Each row is one of 17 crystals of space group P-6m2, with its mean nearest-neighbour distance and density as calculated with r2SCAN in VASP.

```
crystal,mean nearest-neighbour distance (Å),density (g/cm³)
Cs6Se2ICl,3.5423,3.325
Sn2SbI,3.1806,5.890
RbGa6Au4,2.7517,9.986
Sc2TlP3,2.6965,5.197
Sc2InP3,2.6899,4.129
Sc2GaP3,2.6384,3.763
AlCu7,2.5469,8.313
Cd2Cu2AsP,2.5370,7.110
Y4As2O3,2.4476,5.356
LiCo6P4,2.2343,6.698
HfNbN2,2.2247,11.240
WMo2N3,2.1694,11.508
VWN2,2.1171,11.561
La2YAlO6,2.1110,5.362
VAg2PbO4,2.0915,7.035
CrBC,1.8297,5.582
KCaCO3F,1.7720,2.624
```

There is no obvious connection in this table between the mean nearest-neighbour distance of a crystal and its density. On average, the 3 crystals that contain nitrogen come to a density of 11.436 g/cm³, while the remaining crystals average 5.741 g/cm³.

Here is a group trend. Moving one element down its column of the periodic table, the density grows each time: Sc2GaP3 3.763 g/cm³, Sc2InP3 4.129 g/cm³, Sc2TlP3 5.197 g/cm³. If we look down the density column, VWN2 has the highest density, 11.561 g/cm³, while KCaCO3F has the lowest density, 2.624 g/cm³.